The energy above the bulk and layer spacing shown here for 7 sheets that contain sulfur come from r2SCAN+rVV10 calculations run in VASP.

```
crystal	form	energy above the bulk (J/m²)	layer spacing (Å)
PdS2	2 layers	0.450	3.76
Mo2SeS3	3 layers	0.384	6.34
HfSeS	3 layers	0.314	6.07
Ge2Sb2S5	2 layers	0.301	15.55
CrPS4	2 layers	0.299	6.18
SnSeS	5 layers	0.293	6.11
TiSn2Se2S4	2 layers	0.285	6.05
```

Across the table, knowing the layer spacing of a crystal says little about its energy above the bulk. Of all entries, PdS2 has the highest energy above the bulk, at 0.450 J/m², and TiSn2Se2S4 the lowest, at 0.285 J/m².